Table of surface energy and mean nearest-neighbour distance for a set of films that contain tungsten

Listed below are the surface energy and mean nearest-neighbour distance of 10 films that contain tungsten. All values are calculated, with MACE-MPA-0 as the method and MACE as the program.

| crystal | crystal structure | film | surface energy (J/m²) | mean nearest-neighbour distance (Å) |
|---|---|---|---|---|
| TiWO5(100) | Pmn2_1 | 9.5 Å | 0.6 | 1.8327 |
| TiCr2WC2(110) | P4mm | 6.4 Å | 2.3 | 1.9617 |
| Sr2MgWO6(100) | I4/m | 8.3 Å | 1.3 | 2.0205 |
| Ti3WC4(11-20) | R-3m | 7.7 Å | 3.1 | 2.0840 |
| WN(10-10) | NiAs type | 4.9 Å | 1.0 | 2.0906 |
| WMoSi3Ge(110) | P4mm | 6.8 Å | 1.8 | 2.5619 |
| W4Mo3(101) | I4/mmm | 9.3 Å | 3.7 | 2.6771 |
| Nb2W3Mo2(100) | C2/m | 9.9 Å | 2.9 | 2.7051 |
| W2Mo(010) | Cmmm | 19.1 Å | 3.7 | 2.7160 |
| HfWTe8(100) | P422 | 6.5 Å | 0.1 | 2.8564 |

For Ti3WC4(11-20) and WN(10-10), the mean nearest-neighbour distances agree closely, at 2.0840 Å and 2.0906 Å, whereas the surface energies, 3.1 J/m² and 1.0 J/m², are clearly distinct. No clear relation between mean nearest-neighbour distance and surface energy is apparent in this table. The 4 crystals that contain molybdenum have a mean surface energy of 3.0 J/m², compared with 1.4 J/m² for the others.